### A comparison of elastic constant C44 and minimum optical phonon frequency across crystals of space group P3m1 that contain phosphorus

Calculations with PET-OMat-S, performed in UPET 0.3.1, provide the elastic constant C44 and minimum optical phonon frequency of the 11 crystals of space group P3m1 that contain phosphorus gathered in the following table.

```
crystal    C44 (GPa)  min. optical phonon at Γ (cm⁻¹)
AlBPN           65.0                              170
TiTaMoP3       161.2                              132
VMoP2          196.3                              130
GaBP2           69.5                              125
Ta2CrMoP4      172.9                              105
SiSnP2           0.2                               64
Al6As5P         36.3                               47
In3P2N          28.6                               45
In4As3P         22.6                               36
In6AsP5         25.7                               32
MnCdPI           1.7                               30
```

A higher elastic constant C44 generally goes along with a higher minimum optical phonon frequency in this set. Among the departures from this tendency is Ta2CrMoP4. Its elastic constant C44 of 172.9 GPa exceeds the 65.0 GPa of AlBPN, whereas its minimum optical phonon frequency (105 cm⁻¹) is lower than the 170 cm⁻¹ found for AlBPN. Another exception is found in In6AsP5 and SiSnP2. Here In6AsP5 has the higher elastic constant C44, 25.7 GPa against 0.2 GPa for SiSnP2, while its minimum optical phonon frequency of 32 cm⁻¹ is lower than that of SiSnP2, which is 64 cm⁻¹. The 3 crystals that contain indium have a mean minimum optical phonon frequency of 38 cm⁻¹, compared with 100 cm⁻¹ for the rest.